## Results for crystals that contain tellurium, effective hole mass and band gap

Below are 7 crystals that contain tellurium with their effective hole mass and band gap. The values were calculated with r2SCAN+rVV10, using the unnamed code. The structures used here were relaxed beforehand with PBEsol. The mean atomic mass column comes from the formula, not from the calculations.

```
crystal,hole mass (mₑ),band gap (eV),mean atomic mass (u)
Pb8Te4Se3S (R-3m),0.11,0.672,152.3
Pb8Te4SeS3 (R-3m),0.12,0.716,146.4
Pb7Te2S5 (C2/m),0.16,0.493,133.3
Mg4Cd4Te3SeS4 (Imm2),0.41,1.442,71.1
Mg2Cd2TeSeS2 (Cmm2),0.41,1.739,68.0
Mg4Cd4TeSe3S4 (Imm2),0.45,1.737,65.0
CdPbTe2 (Cm),0.56,1.099,143.7
```

The band gap and the mean atomic mass mostly run opposite: where the band gap is larger, the mean atomic mass tends to be lower. An exception is Pb8Te4SeS3: its band gap is larger than that of Pb7Te2S5 (0.716 eV against 0.493 eV), yet its mean atomic mass is higher (146.4 u against 133.3 u). For the 4 crystals that contain lead, the band gap averages 0.745 eV. The remaining crystals average 1.639 eV. The band gap ranges from 0.493 eV for Pb7Te2S5 to 1.739 eV for Mg2Cd2TeSeS2.